The table below holds calculated values of gap between filled and empty levels, distance to the site's neighbours and substitution energy for 7 point defects in crystals that contain yttrium. All of them come from r2SCAN runs in the unnamed plane-wave code.

| crystal | crystal structure | defect | gap between filled and empty levels (eV) | mean distance to neighbours (Å) | substitution energy (eV) |
|---|---|---|---|---|---|
| YScAlInO6 | R3 | Sn-doped, cell of 40 atoms | 0.00 | 2.060 | 5.82 |
| YSc2N3 | Cmcm | Ge-doped, cell of 24 atoms | 0.00 | 2.537 | 6.06 |
| YN | P6_3/mmc | C-doped, cell of 48 atoms | 0.52 | 2.432 | 4.14 |
| YPO4 | I4_1/amd | N-doped, cell of 36 atoms | 1.38 | 1.625 | 5.27 |
| YCuO2 | R-3m | Ag-doped, cell of 28 atoms | 2.93 | 2.042 | 0.51 |
| YTaO4 | P2/c | Sc-doped, cell of 24 atoms | 4.62 | 2.343 | 0.93 |
| Cs2LiYCl6 | Fm-3m | Rb-doped, cell of 40 atoms | 5.46 | 3.676 | 0.22 |

A larger gap between filled and empty levels tends to go with a lower substitution energy. Compare N-doped YPO4 with C-doped YN: N-doped YPO4 has the larger gap between filled and empty levels (1.38 eV versus 0.52 eV) but the higher substitution energy (5.27 eV versus 4.14 eV).

Each defect is neutral, and its energy counts the exchanged atoms against the pure elements.